## Effective hole mass and minimum direct gap across a set of crystals of three elements

For 7 crystals of three elements, the table gives effective hole mass and minimum direct gap as calculated with r2SCAN in VASP 6.6.1.

| crystal | hole mass (mₑ) | minimum direct gap (eV) |
|---|---|---|
| NbTlPt (half-Heusler) | 0.221 | 0.880 |
| HgSiO3 (R32) | 1.151 | 0.973 |
| MgNb2S4 (Pnnm) | 0.524 | 1.126 |
| Al4InSb5 (R3m) | 0.200 | 1.201 |
| Cd6TeS5 (C2) | 0.342 | 1.287 |
| Al2CdTe4 (I-4) | 0.392 | 2.183 |
| LiInO2 (I4_1/amd) | 0.964 | 3.208 |

Here, knowing the minimum direct gap of a crystal says little about its effective hole mass. At the top of the range, LiInO2 reaches a minimum direct gap of 3.208 eV. At the bottom stands NbTlPt with 0.880 eV.